### Minimum direct gap, electron affinity and ionisation energy computed for a set of sheets that contain selenium

The table lists 13 sheets that contain selenium with their minimum direct gap, electron affinity and ionisation energy. We calculated these values with PBE+D4, using VASP 6.6.1. We used structures relaxed previously with PBE+D3(BJ).

```
crystal,form,minimum direct gap (eV),electron affinity (eV),ionisation energy (eV)
Ga2SeS,2 layers,1.8,3.9,5.691
In2SeS,2 layers,1.3,4.5,5.752
Ga2TeSe,4 layers,0.7,4.1,4.712
Sb2Se3,2 layers,0.9,4.2,4.951
BiSb3Te4Se2,single layer,1.0,4.3,4.989
GaSe,4 layers,1.2,4.0,5.218
P2Se3,2 layers,1.8,3.7,5.277
As2Se3,2 layers,1.3,4.0,5.069
Bi2Sb2Te3Se3,single layer,1.0,4.5,5.240
Bi4Te3Se3,2 layers,0.6,4.7,5.237
In3Se2S,single layer,1.8,4.4,6.085
BiSbSe2I2,2 layers,1.4,4.3,5.691
Bi2Te2Se,2 layers,0.6,4.6,5.056
```

The 5 crystals that contain tellurium have a mean minimum direct gap of 0.8 eV. The remaining crystals average 1.4 eV. A larger minimum direct gap usually goes with a higher ionisation energy in this set. The trend does not hold for BiSb3Te4Se2 and Bi4Te3Se3. BiSb3Te4Se2 has a minimum direct gap of 1.0 eV, which is larger than the 0.6 eV of Bi4Te3Se3. Its ionisation energy of 4.989 eV is still lower than the 5.237 eV of Bi4Te3Se3.